### Results on maximum shift of a host atom, maximum gap near the Fermi level and outward shift of the neighbours for point defects in crystals that contain silicon

Listed here are 12 point defects in crystals that contain silicon with their maximum shift of a host atom, maximum gap near the Fermi level and outward shift of the neighbours, each obtained from a PBEsol calculation in VASP 6.6.1.

```
crystal        crystal structure                                                                               defect  max. shift of a host atom (Å)  max. gap near the Fermi level (eV)  mean outward shift of neighbours (Å)
Hf2SiGeO8                  I-4m2                                           O vacancy (next to 1 Ge), cell of 35 atoms                            0.4                               3.617                                  -0.4
HfSi3O8                     C2/m                                            O vacancy (site 3 of 3), cell of 23 atoms                            0.6                               2.816                                  -0.2
In2Si2O7                    C2/m                                            O vacancy (site 1 of 3), cell of 32 atoms                            0.7                               2.454                                   0.2
SiO2                      C222_1                                                         Si vacancy, cell of 35 atoms                            1.0                               2.312                                  -0.2
Hf4Si2GeSnO16              P-4m2                                            O vacancy (site 2 of 4), cell of 23 atoms                            0.5                               2.182                                  -0.4
Si2CSO                        Cc                                                          C vacancy, cell of 29 atoms                            0.6                               1.906                                  -0.1
ZnSiN2                       R3m                                                  Zn-on-Si antisite, cell of 28 atoms                            0.2                               1.312                                   0.2
Hf2Si3C5                    P3m1                                     Si-on-C antisite (site 4 of 5), cell of 30 atoms                            0.3                               0.731                                   0.3
Si                          Cmcm  Si vacancy (site 2 of 2), +1% biaxial strain in the (11-20) plane, cell of 31 atoms                            0.7                               0.549                                   0.4
SiC                         P3m1                                           Si vacancy (site 1 of 5), cell of 39 atoms                            0.3                               0.496                                   0.3
Si4SnC5                      R3m                                           Si vacancy (site 2 of 4), cell of 39 atoms                            0.3                               0.454                                   0.3
ZnCoSiO4                    Imma                                                  Co-on-Si antisite, cell of 28 atoms                            0.1                               0.307                                   0.1
```

For maximum gap near the Fermi level, the range runs from 0.307 eV for the Co-on-Si antisite in ZnCoSiO4 up to 3.617 eV for the O vacancy in Hf2SiGeO8. With some exceptions, the crystals whose maximum gap near the Fermi level is larger show a smaller outward shift of the neighbours. Against this trend, the Si-on-C antisite in Hf2Si3C5 has a larger maximum gap near the Fermi level than the Co-on-Si antisite in ZnCoSiO4 (0.731 eV and 0.307 eV), but its outward shift of the neighbours of 0.3 Å is larger than the 0.1 Å of the Co-on-Si antisite in ZnCoSiO4. Averaged over the 7 crystals that contain oxygen, the maximum gap near the Fermi level is 2.228 eV, compared with 0.708 eV for all others.